**Calculated density and mean nearest-neighbour distance of crystals of space group P-43m**

The table below lists the density and mean nearest-neighbour distance of 9 crystals of space group P-43m, all calculated with LDA in GPAW.

| crystal | density (g/cm³) | mean nearest-neighbour distance (Å) |
|---|---|---|
| NbCu3Te4 | 6.847 | 2.554 |
| NbCu3S4 | 4.457 | 2.298 |
| In4SbN3 | 6.926 | 2.263 |
| Ca4SiI4 | 3.231 | 3.005 |
| MgZn3O4 | 5.238 | 1.941 |
| NbCu3O4 | 4.565 | 1.958 |
| Na2Cd3Te4 | 5.182 | 2.846 |
| In4SbAs3 | 5.840 | 2.637 |
| NbCu3Se4 | 5.940 | 2.405 |

No clear connection between the density and the mean nearest-neighbour distance emerges from these data. The mean nearest-neighbour distance is largest for Ca4SiI4 (3.005 Å) and smallest for MgZn3O4 (1.941 Å). The calculated densities are likely slightly too high, because LDA usually gives volumes slightly smaller than measured.